**Crystals that contain barium: volume per atom and formation energy**

This table holds calculated volume per atom and formation energy for 7 crystals that contain barium. The method was MACE-MPA-0, and the program was MACE.

| crystal | structure | volume per atom (Å³) | formation energy (eV/atom) |
|---|---|---|---|
| Ba3Zr2Te3S4 | I4mm | 32.33 | -1.53 |
| BaCdSeO | Pm | 25.35 | -1.58 |
| BaSrZrSnO6 | F-43m | 14.64 | -2.87 |
| BaSrTaSnO6 | P4mm | 14.62 | -2.70 |
| Ba2ZrTiO6 | Pmm2 | 14.50 | -3.30 |
| BaCaTa2O6 | Fm-3m | 13.55 | -2.94 |
| Ba2SrTi4PbO12 | I4/mmm | 12.77 | -3.05 |

Top of the range in formation energy: Ba3Zr2Te3S4, -1.53 eV/atom. Bottom: Ba2ZrTiO6, -3.30 eV/atom. In most cases, where the volume per atom is larger, the formation energy is higher. Compare BaSrZrSnO6 and BaSrTaSnO6. BaSrZrSnO6 has the larger volume per atom, 14.64 Å³ against 14.62 Å³. Its formation energy, -2.87 eV/atom, is still lower than the -2.70 eV/atom of BaSrTaSnO6.